Table of substitution energy, change in volume per atom, maximum gap near the Fermi level and distance to the site's neighbours, point defects in crystals that contain nitrogen

The table lists 17 point defects in crystals that contain nitrogen with their substitution energy, change in volume per atom, maximum gap near the Fermi level and distance to the site's neighbours, calculated with r2SCAN in the unnamed plane-wave code.

| crystal | crystal structure | defect | substitution energy (eV) | change in volume (%) | max. gap near the Fermi level (eV) | mean distance to neighbours (Å) |
|---|---|---|---|---|---|---|
| Ca2NCl | R-3m | O-doped, cell of 28 atoms | −2.394 | −1.392 | 2.642 | 2.47 |
| YSc3InN5 | R3m | O-doped, cell of 40 atoms | −2.954 | −0.291 | 0.894 | 2.32 |
| Sc3InN4 | P4/mmm | O-doped, cell of 32 atoms | −2.703 | −0.193 | 0.750 | 2.31 |
| Sc3In2N5 | R-3m | Cd-doped, cell of 30 atoms | 1.788 | 0.466 | 1.664 | 2.40 |
| ScAlIn2N4 | P2/m | Sn-doped, −1% biaxial strain in the (001) plane, cell of 32 atoms | 1.555 | 0.699 | 1.513 | 2.21 |
| V3Bi3N8 | Pm | Hf-doped, cell of 28 atoms | −0.450 | 0.733 | 0.871 | 2.04 |
| Al4GaInN6 | Cm | O-doped, cell of 48 atoms | −0.488 | 0.786 | 2.536 | 2.01 |
| Sc4In3N7 | C2/m | C-doped, cell of 28 atoms | 3.826 | 0.842 | 1.549 | 2.29 |
| Sc2GaIn2N5 | Cm | O-doped, cell of 30 atoms | −1.689 | 0.847 | 1.968 | 2.33 |
| Si2GeN4 | Imma | O-doped, cell of 28 atoms | −0.429 | 1.065 | 2.340 | 2.02 |
| Ga3AlN4 | P3m1 | O-doped, cell of 32 atoms | −0.369 | 1.232 | 2.408 | 2.01 |
| AlN | wurtzite | Sb-doped, cell of 72 atoms | 7.306 | 1.679 | 2.521 | 2.23 |
| Hf3N4 | I-43d | Sb-doped, cell of 28 atoms | 7.649 | 1.799 | 0.430 | 2.39 |
| GeN2 | Pa-3 | F-doped, cell of 24 atoms | −1.133 | 1.942 | 2.588 | 2.02 |
| MgCN2 | R-3m | Sb-doped, cell of 64 atoms | 6.708 | 3.178 | 2.326 | 2.50 |
| AgCSN | Pnnm | Bi-doped, cell of 32 atoms | 2.087 | 3.395 | 1.729 | 2.23 |
| GaAlN2 | P3m1 | Se-doped, cell of 48 atoms | 5.298 | 3.799 | 2.336 | 2.31 |

A higher substitution energy tends to go with a larger change in volume per atom, though not in every case. An exception is Cd-doped Sc3In2N5: its substitution energy is higher than that of F-doped GeN2 (1.788 eV against −1.133 eV), yet its change in volume per atom is smaller (0.466 % against 1.942 %).